### Band gaps of crystals that contain hydrogen

For 7 crystals that contain hydrogen, the band gaps were calculated with PBE using CP2K. The results are given in the table. Prior to these calculations, the crystal structures were relaxed with PBEsol. The column of mean atomic masses follows from the formulas and requires no calculation of the crystals.

```
crystal,mean atomic mass (u),band gap (eV)
BaSrPb2HF7 (Amm2),64.4,3.317
K3TeH (Pm-3m),49.2,2.954
AgH2ClO (Cmcm),32.3,1.700
CdGeH2O4 (Pm),31.4,1.336
Na3AuH4O4 (Cm),27.8,0.154
LiAgH2O2 (Pm),24.8,0.000
TiNbH4 (P4/mmm),24.1,0.000
```

The 4 crystals that contain oxygen have a mean band gap of 0.797 eV, compared with 2.090 eV for the others. For most pairs of crystals in the table, the one with the larger band gap also has the higher mean atomic mass. These results do not show that every listed crystal can be prepared. Some of the structures are hypothetical.